### Table of mean nearest-neighbour distance, formation energy and density for crystals that contain yttrium

The mean nearest-neighbour distance, formation energy and density given here for 8 crystals that contain yttrium are results of LDA calculations carried out with Quantum ESPRESSO. Values of the mean atomic mass derive from the formula rather than from the calculations.

```
crystal	structure	mean nearest-neighbour distance (Å)	formation energy (eV/atom)	mean atomic mass (u)	density (g/cm³)
YScN2	C2/m	2.28	-2.15	40.5	5.4
YMg4In	F-43m	3.07	-0.01	50.2	3.6
Y6GaPbB2	P4/mmm	2.64	-0.35	83.2	5.9
YInN2	P3m1	2.16	-0.99	57.9	6.0
YScAl2N4	I-4m2	2.02	-1.66	30.5	4.8
YSc2AlN4	Pmmm	2.15	-1.95	32.7	4.9
YPt3B	R-3m	2.28	-0.75	137.0	14.8
Y6InPbC2	P4/mmm	2.60	-0.65	87.9	6.5
```

The mean atomic mass mostly increases along with the density. An exception is YSc2AlN4: its density is higher than that of YMg4In (4.9 g/cm³ against 3.6 g/cm³), yet its mean atomic mass is lower (32.7 u against 50.2 u).

The lower density of YMg4In despite its heavier atoms follows from the volume per atom, which is 23.2 Å³ for YMg4In compared with 11.1 Å³ for YSc2AlN4. The extra volume more than offsets the extra mass. The density ranges from 3.6 g/cm³ for YMg4In to 14.8 g/cm³ for YPt3B.